## Band gaps for crystals of 5 elements

For a first look at crystals of 5 elements, the table shows the band gaps of 8 of them, as calculated with r2SCAN+rVV10 in the unnamed plane-wave code. Before these calculations, the crystal structures had been relaxed with a different method, PBE. You do not need a calculation for the mean atomic mass: it comes straight from the formula.

```json
[
  {"crystal": "Zr4Pd3PtSi2Ge2 (Pm)", "band gap (eV)": 0.00, "mean atomic mass (u)": 90.06},
  {"crystal": "Fe2Co2Ni2PdPt (R3m)", "band gap (eV)": 0.00, "mean atomic mass (u)": 81.06},
  {"crystal": "Mn2Fe2Co2PdPt (R3m)", "band gap (eV)": 0.00, "mean atomic mass (u)": 80.12},
  {"crystal": "AlGa3In3BN8 (Cm)", "band gap (eV)": 0.94, "mean atomic mass (u)": 43.97},
  {"crystal": "Na12CuAgAu2O8 (Amm2)", "band gap (eV)": 1.71, "mean atomic mass (u)": 40.38},
  {"crystal": "Sc2AlGaInN5 (Cm)", "band gap (eV)": 2.16, "mean atomic mass (u)": 37.15},
  {"crystal": "NbVZnCdO7 (P1)", "band gap (eV)": 3.22, "mean atomic mass (u)": 39.42},
  {"crystal": "ZrHfSiGeO8 (I-4)", "band gap (eV)": 4.61, "mean atomic mass (u)": 41.54}
]
```

- The band gap and the mean atomic mass tend to move in opposite directions: where the band gap is larger, the mean atomic mass is mostly lower.
- Here is one case that does not fit: the band gap is 4.61 eV for ZrHfSiGeO8 and 2.16 eV for Sc2AlGaInN5, while the mean atomic mass is 41.54 u for ZrHfSiGeO8 and 37.15 u for Sc2AlGaInN5, so ZrHfSiGeO8 has the higher mean atomic mass of the two.
- Averaged over the 3 crystals that contain oxygen, the band gap is 3.18 eV. Over all the others, it is 0.62 eV.